Crystals that contain molybdenum: mean nearest-neighbour distance and formation energy

Listed are 10 crystals that contain molybdenum. For each, mean nearest-neighbour distance and formation energy were calculated with PBEsol, using VASP.

```
crystal,structure,mean nearest-neighbour distance (Å),formation energy (eV/atom)
Na2TiMoO6,P4/mmm,2.031,-2.35
Ti4MoN3,P6_3/mmc,2.169,-1.47
Mg2CrMoN4,P-3m1,2.071,-0.97
Mo2AsP3,Cm,2.423,-0.51
PdMoS4,Imma,2.386,-0.35
W2MoS8O,Cmmm,2.265,-0.11
RuMoN2,P4/mmm,2.125,0.21
W2MoSe9,P-3m1,2.436,0.22
TiVMo,Imma,2.660,0.24
MoAs2,Pa-3,2.537,0.39
```

- Crystals with a larger mean nearest-neighbour distance tend to have a higher formation energy.
- Mo2AsP3 departs from the tendency relative to RuMoN2: mean nearest-neighbour distance 2.423 Å against 2.125 Å, formation energy -0.51 eV/atom against 0.21 eV/atom. Its formation energy is thus lower although its mean nearest-neighbour distance is larger.
- Among the crystals listed, mean nearest-neighbour distance is largest for TiVMo and smallest for Na2TiMoO6, with 2.660 Å and 2.031 Å respectively.

Calculations like these do not establish that every listed crystal can be made. Some are known only on paper.